This table holds calculated volume per atom, formation energy and density for 9 crystals of space group I4/mmm that contain oxygen. The calculations used PBEsol and were run in VASP. The mean atomic mass in the table is not a result of the calculations. It follows from the formula of each crystal.

| crystal | volume per atom (Å³) | formation energy (eV/atom) | density (g/cm³) | mean atomic mass (u) |
|---|---|---|---|---|
| VO2 | 23.2 | −2.373 | 1.98 | 28 |
| SnO2 | 29.4 | −1.260 | 2.83 | 50 |
| RbCuO | 21.4 | −0.976 | 4.26 | 55 |
| Ca2In2O5 | 14.9 | −1.780 | 4.84 | 43 |
| Sr3V2O7 | 12.1 | −2.901 | 5.44 | 40 |
| MgIn2O4 | 11.5 | −1.555 | 6.54 | 45 |
| Zn2CuO3 | 9.6 | −1.066 | 7.01 | 40 |
| Ce2InO2 | 20.1 | −2.415 | 7.06 | 85 |
| TaNbAl2Pb4O12 | 12.1 | −2.277 | 9.22 | 67 |

At the top of the volume per atom range is SnO2 with 29.4 Å³, and at the bottom is Zn2CuO3 with 9.6 Å³. Crystals with a larger volume per atom mostly have a lower density. An exception to this is Ce2InO2. Its volume per atom (20.1 Å³) is larger than that of Sr3V2O7 (12.1 Å³), yet its density (7.06 g/cm³) is higher than the 5.44 g/cm³ of Sr3V2O7. Ce2InO2 is the denser of the two even though its volume per atom is larger. Its atoms are heavier on average, 85 u against 40 u for Sr3V2O7, and since density is mean atomic mass over volume per atom, this is what decides it. The same kind of exception appears when I compare TaNbAl2Pb4O12 with Zn2CuO3. The volume per atom of TaNbAl2Pb4O12 is 12.1 Å³ and that of Zn2CuO3 is 9.6 Å³, so TaNbAl2Pb4O12 has the larger volume per atom. Even so, the density of TaNbAl2Pb4O12 (9.22 g/cm³) is higher than that of Zn2CuO3 (7.01 g/cm³). Although TaNbAl2Pb4O12 has the larger volume per atom, it is denser than Zn2CuO3. The reason is the mean atomic mass: 67 u for TaNbAl2Pb4O12 against 40 u for Zn2CuO3. Density is that mass divided by the volume per atom.